The table lists the band gap and volume per atom of 13 crystals of space group R-3, calculated with LDA in VASP. Only the chemical formula is needed for the mean atomic mass, so it is not a result of the calculations.

| crystal | band gap (eV) | volume per atom (Å³) | mean atomic mass (u) |
|---|---|---|---|
| Cr2Se3 | 0.000 | 17.4 | 68.2 |
| VOF | 0.000 | 10.2 | 28.6 |
| In2O3 | 1.277 | 13.1 | 55.5 |
| Li2TiMoO6 | 1.720 | 9.6 | 25.4 |
| TaSn2BiO6 | 1.841 | 14.0 | 72.3 |
| AlIn3O6 | 1.857 | 11.4 | 46.7 |
| Li2ZrMoO6 | 2.106 | 10.5 | 29.7 |
| Li2HfMoO6 | 2.163 | 10.3 | 38.4 |
| MgSnO3 | 2.890 | 11.0 | 38.2 |
| BaSnO3 | 2.922 | 15.6 | 60.8 |
| MgTiO3 | 3.588 | 9.9 | 24.0 |
| AlGaO3 | 4.358 | 8.9 | 28.9 |
| Y3AlO6 | 4.455 | 12.5 | 39.0 |

The series Li2TiMoO6 1.720 eV, Li2ZrMoO6 2.106 eV, Li2HfMoO6 2.163 eV differs in one element only, taken down its group, and the band gap increases throughout. No clear link between the band gap and the volume per atom is apparent in these data. A mean band gap of 3.557 eV is found for the 3 crystals that contain aluminium, against 1.851 eV for the remaining ones. A similar band gap does not imply a similar volume per atom: MgSnO3 and BaSnO3 have 2.890 eV and 2.922 eV in the first, but 11.0 Å³ and 15.6 Å³ in the second.